The Drude plasma energy, density of states near the Fermi level and Fermi velocity in this table belong to 6 crystals that contain aluminium and result from calculations with r2SCAN in VASP 6.6.1. The crystal structures were relaxed with PBEsol before these calculations. The mean atomic mass is not a result of the calculations. It follows directly from the formula.

```
crystal            mean atomic mass (u)  Drude plasma energy (eV)  DOS within 0.2 eV of the Fermi level (states/eV per atom)  mean Fermi velocity (×10⁵ m/s)
TaAl2 (I4/mmm)                     78.3                      6.34                                                       0.62                             5.3
Al2CoCu (Heusler)                  44.1                      6.29                                                       0.51                             5.6
AlRh (CsCl type)                   64.9                      4.96                                                       0.24                             6.1
TiAl2 (I4/mmm)                     33.9                      4.84                                                       0.46                             5.0
TiAlNiIr (P4mm)                    81.4                      4.84                                                       0.69                             3.7
TiAlNiRu (P4mm)                    58.7                      3.72                                                       0.32                             4.2
```

Of all entries, TaAl2 shows the highest Drude plasma energy (6.34 eV) and TiAlNiRu the lowest (3.72 eV). As the Drude plasma energy rises, the Fermi velocity tends to rise too. The tendency breaks for TaAl2 and AlRh. With 6.34 eV against 4.96 eV, the Drude plasma energy of TaAl2 is higher, yet its Fermi velocity (5.3 ×10⁵ m/s) is lower than that of AlRh (6.1 ×10⁵ m/s). Split the table into the 3 crystals that contain titanium and the rest. The mean Drude plasma energy is 4.47 eV in the first group and 5.86 eV in the second.